Calculations with AM05 in SIESTA supply the density of states near the Fermi level and Fermi velocity of 8 crystals that contain palladium, which the following table sets side by side. The atomic positions and cell shapes are relaxed beforehand with PBEsol. Unlike the other columns, the mean atomic mass needs no calculation beyond the formula itself.

\begin{tabular}{lrrr}
\hline
crystal & DOS within 0.2 eV of the Fermi level (states/eV per atom) & mean atomic mass (u) & mean Fermi velocity (×10⁵ m/s) \\
\hline
PdPt3 (Cmmm) & 1.829 & 172.91 & 3.27 \\
HfAlPd (half-Heusler) & 1.751 & 103.96 & 1.57 \\
Co2PdPt (Pmmm) & 1.209 & 104.84 & 3.00 \\
FeCoPd (P3m1) & 1.208 & 73.73 & 2.35 \\
Fe2PdPt (Pmmm) & 0.645 & 103.30 & 4.48 \\
Ti2Pd (I4/mmm) & 0.621 & 67.38 & 4.20 \\
Mn2PdPt (Pmmm) & 0.467 & 102.84 & 5.28 \\
LuPd2Sn (Heusler) & 0.439 & 126.63 & 5.82 \\
\hline
\end{tabular}

- LuPd2Sn has the highest Fermi velocity in the table, 5.82 ×10⁵ m/s, while HfAlPd has the lowest, 1.57 ×10⁵ m/s.
- Where the Fermi velocity is higher, the density of states near the Fermi level tends to be lower.
- The trend does not hold for PdPt3 and FeCoPd. The Fermi velocity of PdPt3 (3.27 ×10⁵ m/s) exceeds that of FeCoPd (2.35 ×10⁵ m/s), while the density of states near the Fermi level of PdPt3 (1.829 states/eV per atom) is higher than the 1.208 states/eV per atom of FeCoPd.